Listed are 18 films with (100) faces with their electron affinity, ionisation energy and minimum direct gap, as calculated with r2SCAN in the unnamed code. The calculations use structures relaxed earlier with PBE.

| crystal | crystal structure | film | electron affinity (eV) | ionisation energy (eV) | minimum direct gap (eV) |
|---|---|---|---|---|---|
| TiWO5(100) | Pmn2_1 | 7.6 Å | 4.722 | 7.267 | 2.708 |
| SnO2(100) | P4_2/nmc | 14.4 Å | 6.167 | 6.945 | 0.965 |
| Al2O3(100) | Pbcn | 14.2 Å | 1.679 | 6.414 | 4.765 |
| Li3PSe2S2(100) | P-42_1m | 12.3 Å | 3.962 | 6.208 | 2.247 |
| MgZn3Cd2O6(100) | C2 | 15.2 Å | 4.730 | 5.902 | 1.172 |
| SrCaTi2O6(100) | I-42m | 5.5 Å | 2.299 | 5.852 | 3.572 |
| BiSbSe3(100) | Pnma | 5.8 Å | 4.433 | 5.613 | 1.510 |
| In5AsP4(100) | Imm2 | 4.2 Å | 3.510 | 5.566 | 2.056 |
| KLaHf2O6(100) | Imm2 | 5.9 Å | 1.584 | 5.521 | 4.222 |
| PdSeS(100) | Pca2_1 | 11.7 Å | 4.646 | 5.272 | 0.778 |
| ZnSnN2(100) | Pca2_1 | 5.9 Å | 4.649 | 5.253 | 0.719 |
| CuAgAs2S2(100) | Pmn2_1 | 5.8 Å | 3.877 | 5.165 | 1.306 |
| Si2GeC(100) | Pmn2_1 | 12.4 Å | 4.827 | 5.165 | 0.499 |
| SnPb4S5(100) | I4/mmm | 8.5 Å | 3.242 | 4.665 | 1.451 |
| CuAsS(100) | Pnma | 5.7 Å | 4.248 | 4.583 | 0.335 |
| Ge4Sn(100) | C2/m | 18.2 Å, H-capped | 4.160 | 4.455 | 0.295 |
| GaIn4Bi5(100) | I-4m2 | 9.6 Å | 4.069 | 4.288 | 0.219 |
| HfWO4(100) | P-1 | 5.0 Å | 2.936 | 3.541 | 0.609 |

In most cases the minimum direct gap is larger where the ionisation energy is higher. The tendency does not hold for SnO2(100) and KLaHf2O6(100): the ionisation energy of SnO2(100) is higher (6.945 eV against 5.521 eV), while its minimum direct gap is smaller (0.965 eV against 4.222 eV). The ionisation energy of BiSbSe3(100) (5.613 eV) is close to that of KLaHf2O6(100) (5.521 eV), while the minimum direct gap is 1.510 eV and 4.222 eV respectively. For the 7 crystals that contain oxygen, the mean minimum direct gap is 2.573 eV, against 1.038 eV for the others. The largest minimum direct gap, 4.765 eV, belongs to Al2O3(100), the smallest, 0.219 eV, to GaIn4Bi5(100).